Listed below are 9 crystals of space group P4/mmm together with their longitudinal speed of sound, elastic constant C33 and elastic constant C44, as calculated with PET-OMat-S in UPET.

| crystal | longitudinal speed of sound (km/s) | C33 (GPa) | C44 (GPa) |
|---|---|---|---|
| CaSn2Pb | 3.08 | 64.7 | 19.8 |
| Sn2TeS | 3.61 | 112.8 | 9.5 |
| InNi2Sb | 3.64 | 125.5 | 11.8 |
| MnCu3 | 4.54 | 148.6 | 82.9 |
| TiTaAg2 | 4.13 | 171.5 | 75.3 |
| FeCu | 5.26 | 226.5 | 52.3 |
| ZrHfPd6 | 4.82 | 242.6 | 93.5 |
| CoMo3 | 5.77 | 292.6 | 108.3 |
| BaHfTi2O6 | 5.43 | 320.1 | 3.4 |

Of the crystals in the table, CoMo3 has the highest longitudinal speed of sound, at 5.77 km/s, and CaSn2Pb the lowest, at 3.08 km/s. The longitudinal speed of sound and the elastic constant C33 broadly go together: where the longitudinal speed of sound is higher, the elastic constant C33 is usually higher as well. Compare MnCu3 with TiTaAg2. Although MnCu3 has the higher longitudinal speed of sound (4.54 km/s versus 4.13 km/s), its elastic constant C33 of 148.6 GPa is lower than that of TiTaAg2, which is 171.5 GPa.